We ran MEAM calculations in LAMMPS 22 Jul 2025 for 16 films with (001) faces, and the table shows the resulting mean nearest-neighbour distance and surface energy.

| crystal | crystal structure | film | mean nearest-neighbour distance (Å) | surface energy (J/m²) |
|---|---|---|---|---|
| Mg(001) | fcc | 20.3 Å | 3.19 | 0.8 |
| Al(001) | fcc | 6.0 Å | 2.86 | 0.8 |
| Ag(001) | fcc | 14.2 Å | 2.85 | 1.0 |
| Al2Ni(001) | Immm | 12.0 Å | 2.54 | 1.1 |
| TiN(001) | rock salt | 17.0 Å | 2.09 | 1.3 |
| AlN(001) | rock salt | 22.2 Å | 2.04 | 1.6 |
| Ni2Pt(001) | Immm | 11.6 Å | 2.51 | 1.7 |
| NiPd(001) | C2/m | 13.0 Å | 2.58 | 1.8 |
| Ni(001) | fcc | 15.8 Å | 2.48 | 1.9 |
| Ni3Pt2(001) | C2/m | 12.6 Å | 2.51 | 2.0 |
| PtMo(001) | Pmma | 19.6 Å | 2.72 | 2.1 |
| Co(001) | fcc | 5.3 Å | 2.44 | 2.2 |
| Fe3Ni2(001) | Immm | 13.1 Å | 2.46 | 2.2 |
| Pt(001) | fcc | 15.9 Å | 2.75 | 2.3 |
| Rh(001) | fcc | 9.4 Å | 2.69 | 2.9 |
| Mo(001) | bcc | 9.4 Å | 2.72 | 2.9 |

For these crystals, mean nearest-neighbour distance and surface energy vary largely independently of each other. The largest mean nearest-neighbour distance in this set belongs to Mg(001) (3.19 Å). The smallest belongs to AlN(001) (2.04 Å). For Al2Ni(001) and Ni3Pt2(001) the mean nearest-neighbour distance is almost the same (2.54 Å versus 2.51 Å), yet the surface energy of Al2Ni(001) is 1.1 J/m² and that of Ni3Pt2(001) is 2.0 J/m².